**Films with (001) faces: maximum atomic spin moment, surface energy, mean nearest-neighbour distance and work function**

Below are PBE values of maximum atomic spin moment, surface energy, mean nearest-neighbour distance and work function for 9 films with (001) faces, obtained with VASP 6.6.1.

\begin{tabular}{lrrrrrr}
\hline
crystal & crystal structure & film & max. spin moment of an atom (μB) & surface energy (J/m²) & mean nearest-neighbour distance (Å) & work function (eV) \\
\hline
Co(001) & fcc & 14.1 Å & 1.8 & 2.5 & 2.46 & 4.594 \\
NdS(001) & rock salt & 5.8 Å & 3.3 & 0.6 & 2.85 & 2.374 \\
Cs2Mo(001) & Pnma & 6.3 Å & 3.9 & 0.1 & 4.02 & 1.748 \\
EuO(001) & rock salt & 5.1 Å & 6.6 & 0.5 & 2.35 & 2.493 \\
FeB(001) & Cmcm & 8.8 Å & 1.8 & 3.1 & 1.94 & 4.962 \\
VO2(001) & rutile & 5.7 Å & 1.1 & 1.0 & 1.78 & 4.899 \\
Fe(001) & bcc & 8.5 Å & 3.0 & 2.5 & 2.45 & 3.909 \\
CoNiPt(001) & P2/m & 12.8 Å & 1.9 & 1.4 & 2.53 & 5.011 \\
Fe2Ni(001) & I4/mmm & 16.7 Å & 2.8 & 2.5 & 2.49 & 4.602 \\
\hline
\end{tabular}

CoNiPt(001) has the largest work function (5.011 eV), Cs2Mo(001) the smallest (1.748 eV). Where the maximum atomic spin moment is larger, the work function is usually smaller. Counter to this, the work function of CoNiPt(001) (5.011 eV) is larger than that of VO2(001) (4.899 eV), although CoNiPt(001) has the larger maximum atomic spin moment (1.9 μB against 1.1 μB).